The values in the table come from LDA calculations in GPAW and give the mean nearest-neighbour distance and band gap of 14 films that contain phosphorus.

```json
[
  {"crystal": "GaAlP2(100)", "crystal structure": "Pmn2_1", "film": "7.7 Å", "mean nearest-neighbour distance (Å)": 2.32, "band gap (eV)": 1.8},
  {"crystal": "AlP(10-10)", "crystal structure": "wurtzite", "film": "16.7 Å", "mean nearest-neighbour distance (Å)": 2.33, "band gap (eV)": 1.7},
  {"crystal": "Al2PN(11-20)", "crystal structure": "P3m1", "film": "6.9 Å", "mean nearest-neighbour distance (Å)": 1.95, "band gap (eV)": 1.5},
  {"crystal": "BP(11-20)", "crystal structure": "wurtzite", "film": "6.3 Å", "mean nearest-neighbour distance (Å)": 1.87, "band gap (eV)": 1.2},
  {"crystal": "Al2In2As3P(010)", "crystal structure": "Cm", "film": "8.2 Å", "mean nearest-neighbour distance (Å)": 2.43, "band gap (eV)": 1.2},
  {"crystal": "Al2GaP3(010)", "crystal structure": "Imm2", "film": "17.5 Å", "mean nearest-neighbour distance (Å)": 2.34, "band gap (eV)": 1.0},
  {"crystal": "Ga2AsP(11-20)", "crystal structure": "R3m", "film": "7.8 Å", "mean nearest-neighbour distance (Å)": 2.36, "band gap (eV)": 1.0},
  {"crystal": "ZnCdPF(11-20)", "crystal structure": "P-6m2", "film": "8.1 Å", "mean nearest-neighbour distance (Å)": 2.27, "band gap (eV)": 0.9},
  {"crystal": "B5Sb2P3(110)", "crystal structure": "–", "film": "8 Å, Sb at the surface", "mean nearest-neighbour distance (Å)": 1.94, "band gap (eV)": 0.0},
  {"crystal": "In3SbAsP(100)", "crystal structure": "Imm2", "film": "6.5 Å", "mean nearest-neighbour distance (Å)": 2.60, "band gap (eV)": 0.0},
  {"crystal": "B6AsP2N3(10-10)", "crystal structure": "P31m", "film": "4.3 Å", "mean nearest-neighbour distance (Å)": 1.59, "band gap (eV)": 0.0},
  {"crystal": "MnP(100)", "crystal structure": "–", "film": "8 Å, P at the surface", "mean nearest-neighbour distance (Å)": 2.22, "band gap (eV)": 0.0},
  {"crystal": "Mo3P2C(10-10)", "crystal structure": "–", "film": "8 Å, C at the surface", "mean nearest-neighbour distance (Å)": 2.27, "band gap (eV)": 0.0},
  {"crystal": "NbP(110)", "crystal structure": "I4_1md", "film": "8.2 Å", "mean nearest-neighbour distance (Å)": 2.44, "band gap (eV)": 0.0}
]
```

Comparing the band gap with the mean nearest-neighbour distance, we see no consistent pattern in this table. The mean nearest-neighbour distance is largest for In3SbAsP(100), at 2.60 Å, and smallest for B6AsP2N3(10-10), at 1.59 Å.